This table holds calculated minimum direct gap and formation energy for 9 crystals of space group P2/c. The calculations used PBE and were run in CP2K 2026.2. The mean atomic mass column is derived from the formulas, not from the calculations.

| crystal | minimum direct gap (eV) | mean atomic mass (u) | formation energy (eV/atom) |
|---|---|---|---|
| HfGeO4 | 3.7 | 52.5 | -2.52 |
| LaTaO4 | 4.3 | 64.0 | -3.27 |
| SrMgZnN2 | 1.0 | 41.1 | -0.48 |
| VInO4 | 1.6 | 38.3 | -1.93 |
| NbInO4 | 3.3 | 45.3 | -2.20 |
| TaInO4 | 3.7 | 60.0 | -2.39 |
| GeSnO4 | 1.0 | 42.6 | -1.49 |
| CaMgZnN2 | 1.3 | 31.6 | -0.60 |
| WGeO4 | 2.5 | 53.4 | -1.82 |

Where the formation energy is higher, the minimum direct gap is mostly smaller. CaMgZnN2 does not follow this: its formation energy is higher than that of GeSnO4 (-0.60 eV/atom against -1.49 eV/atom), yet its minimum direct gap is larger (1.3 eV against 1.0 eV). Along VInO4 1.6 eV, NbInO4 3.3 eV, TaInO4 3.7 eV, where one element moves down its group, the minimum direct gap rises step by step.